Below are the formation energy, volume per atom and band gap of 12 crystals of 5 elements. The calculations used PBEsol as implemented in VASP 6.6.1.

```
crystal        structure  formation energy (eV/atom)  volume per atom (Å³)  band gap (eV)
Cd2Cu4Sn2Te7S         Cm                      −0.188                  28.3            0.0
In3AgSbAsSe2          Pm                      −0.226                  29.3            0.0
GaCuHg2Se3S           Cm                      −0.330                  24.1            0.0
KCrSbAsS7             P1                      −0.369                  24.8            0.4
NiPdIrRuSi8         P2/m                      −0.431                  14.7            0.0
AlGaIn2SeS3           Pm                      −0.588                  22.0            1.1
Cs2NaLiH4O4           Cm                      −1.356                  16.6            2.8
CaScPbBiO6         F-43m                      −2.009                  13.8            2.2
ZrHfSi2Ge4O16       C2/m                      −2.404                   9.8            1.7
KCaZrNbO6          F-43m                      −2.964                  13.2            2.3
Hf4Ti2SiGeO16      P-4m2                      −3.159                  11.5            3.8
BaSrZrTiO6         F-43m                      −3.311                  13.3            2.4
```

The mean band gap is 2.5 eV among the 6 crystals that contain oxygen and 0.2 eV among the rest. Crystals with a larger band gap mostly have a lower formation energy. The tendency does not hold for Cs2NaLiH4O4 and ZrHfSi2Ge4O16. Although Cs2NaLiH4O4 has a larger band gap (2.8 eV against 1.7 eV), its formation energy of −1.356 eV/atom is higher than the −2.404 eV/atom of ZrHfSi2Ge4O16.

With PBEsol, calculated band gaps tend to come out smaller than measured values. The calculations do not tell us if every crystal here can be made. Some of them have not been made and exist only on paper.